Computed minimum direct gap and surface energy of films that contain gallium

For 7 films that contain gallium, the minimum direct gap and surface energy were calculated with r2SCAN, using the unnamed plane-wave code, and are given in the following table.

```
crystal,crystal structure,film,minimum direct gap (eV),surface energy (J/m²)
SrAlGaSe4(101),P4/nbm,4.8 Å,2.966,0.322
Al2GaIn2P5(11-20),R3m,4.0 Å,2.505,0.660
GaAlN2(11-20),R3m,7.8 Å,2.334,2.269
Al2GaAsP2(010),Imm2,7.8 Å,2.032,0.922
GaInSb2(11-20),P3m1,6.8 Å,1.170,0.426
GaIn3Te4(100),I-42m,12.4 Å,0.500,0.165
Al4GaSb5(100),Imm2,6.5 Å,0.497,0.663
```

Of all crystals listed, SrAlGaSe4(101) has the largest minimum direct gap (2.966 eV) and Al4GaSb5(100) the smallest (0.497 eV). A relation between the surface energy and the minimum direct gap is not apparent from these data.